## Calculated maximum gap near the Fermi level and maximum atomic spin moment for point defects in crystals that contain aluminium

This memo covers 8 point defects in crystals that contain aluminium. For each one the table gives maximum gap near the Fermi level and maximum atomic spin moment, as calculated with PBE in GPAW 26.7.0. Structural relaxation was done separately and earlier, with PBEsol.

| crystal | crystal structure | defect | max. gap near the Fermi level (eV) | max. spin moment of an atom (μB) |
|---|---|---|---|---|
| AlTlF4 | P4/mmm | 12.5% O | 2.765 | 0.423 |
| AlGa2InO6 | Cm | Ga vacancy (site 1 of 2), cell of 29 atoms | 1.933 | 0.350 |
| AlGaO3 | Cm | 16.7% N | 2.269 | 0.291 |
| Al3GaO6 | R3 | Ge-doped, cell of 40 atoms | 3.265 | 0.267 |
| GaAlP2 | P3m1 | Al vacancy, cell of 35 atoms | 1.439 | 0.158 |
| GaAlN2 | C222 | N interstitial, −1.5% biaxial strain in the (110) plane, cell of 33 atoms | 1.325 | 0.158 |
| AlGa2N3 | I-4m2 | Ge-doped, cell of 30 atoms | 1.022 | 0.132 |
| ScAl2InO6 | R3 | Zn-doped, cell of 40 atoms | 3.354 | 0.100 |

The maximum atomic spin moment is largest for AlTlF4 with 12.5% O, at 0.423 μB, and smallest for Zn-doped ScAl2InO6, at 0.100 μB. We could not find any clear link between maximum atomic spin moment and maximum gap near the Fermi level in these results.